Fermi velocity and density of states near the Fermi level across crystals that contain lanthanum

For 11 crystals that contain lanthanum, we calculated the Fermi velocity and density of states near the Fermi level with LDA, using FLEUR, and collect the results here. Structural relaxation was done separately, with r2SCAN. Mean atomic masses come from the chemical formulas, not from the calculations.

```
crystal    structure  mean Fermi velocity (×10⁵ m/s)  DOS within 0.2 eV of the Fermi level (states/eV per atom)  mean atomic mass (u)
La3Tl     Cu3Au type                             2.7                                                        1.4                155.28
La2InSi         Amm2                             2.2                                                        1.0                105.18
LaAg2         P6/mmm                             4.3                                                        0.8                118.22
LaHg2         P6/mmm                             4.9                                                        0.8                180.03
LaAu2         P6/mmm                             4.5                                                        0.8                177.62
LaAu            Cmcm                             4.3                                                        0.8                167.94
La2GaIn       P4/mmm                             3.2                                                        0.7                115.59
LaCu2         P6/mmm                             5.3                                                        0.6                 88.67
LaInN2        P4/mmm                             3.0                                                        0.4                 70.44
LaLuBiAs         R3m                             5.5                                                        0.2                149.45
LaLuBiSb         R3m                             5.6                                                        0.2                161.16
```

The highest Fermi velocity in the table belongs to LaLuBiSb (5.6 ×10⁵ m/s), the lowest to La2InSi (2.2 ×10⁵ m/s). As the Fermi velocity rises, the density of states near the Fermi level mostly drops, though not in every case. Compare LaHg2 and LaInN2: LaHg2 has the higher Fermi velocity, 4.9 ×10⁵ m/s against 3.0 ×10⁵ m/s, yet its density of states near the Fermi level of 0.8 states/eV per atom is higher than the 0.4 states/eV per atom found for LaInN2.